Here you find calculated minimum direct gap and static permittivity for 10 crystals of space group C2/m. The method is PBE, and the program is VASP. The mean atomic mass is not a calculated result. It follows from the formula.

```
crystal,mean atomic mass (u),minimum direct gap (eV),static relative permittivity
MgH4Cl2O2,15,5.436,5
Sr2ScTaO6,50,3.443,41
HfSi3O8,33,3.418,34
Mg4SiGeO8,23,3.336,11
Si3SnO8,28,3.053,15
Mg4SiSnO8,27,2.968,10
CaV2O6,26,2.781,12
MgV2O6,25,2.585,12
TiGe3O8,33,1.893,29
TiSi3O8,22,1.728,28
```

Compare the static permittivity and mean atomic mass columns. Mostly, where the static permittivity is higher, the mean atomic mass is higher too. Compare TiSi3O8 (static permittivity 28, mean atomic mass 22 u) with Mg4SiSnO8 (static permittivity 10, mean atomic mass 27 u). TiSi3O8 has the higher static permittivity, yet the lower mean atomic mass. Group the crystals by whether they contain magnesium. The 4 that do have a mean static permittivity of 10. Those that do not have a mean of 26.